## Calculated density of states near the Fermi level, work function and mean nearest-neighbour distance for films with (001) faces

This covers 9 films with (001) faces. The density of states near the Fermi level, work function and mean nearest-neighbour distance in the table were all obtained from r2SCAN+rVV10 calculations in the unnamed code.

| crystal | crystal structure | film | DOS within 0.2 eV of the Fermi level (states/eV per atom) | work function (eV) | mean nearest-neighbour distance (Å) |
|---|---|---|---|---|---|
| NiPdSiGe(001) | P2_1/m | 12.0 Å | 0.4 | 4.74 | 2.34 |
| Ga4Ni3(001) | C2/m | 13.7 Å | 0.5 | 4.51 | 2.37 |
| Cu(001) | fcc | 8.9 Å | 0.3 | 4.56 | 2.49 |
| NiSn(001) | Pnma | 8.7 Å | 0.6 | 4.39 | 2.52 |
| ZrAg(001) | P4/nmm | 19.6 Å | 0.9 | 4.13 | 2.88 |
| Hf2Cd(001) | I4/mmm | 13.7 Å | 1.1 | 4.35 | 3.05 |
| Th2SbAs(001) | – | 13 Å, As at the surface | 0.7 | 3.14 | 3.05 |
| Th2SnSb(001) | – | 13 Å, Sn at the surface | 0.6 | 3.92 | 3.14 |
| Th2BiSb(001) | – | 13 Å, Bi at the surface | 0.6 | 3.84 | 3.17 |

Broadly, the crystals with a larger mean nearest-neighbour distance are the ones with a smaller work function, though there are exceptions. It doesn't hold for Th2SnSb(001) and Th2SbAs(001). With 3.14 Å against 3.05 Å, Th2SnSb(001) has the larger mean nearest-neighbour distance of the two, yet its work function (3.92 eV) is larger than that of Th2SbAs(001) (3.14 eV). NiPdSiGe(001) has the largest work function in the table (4.74 eV), and Th2SbAs(001) has the smallest work function (3.14 eV).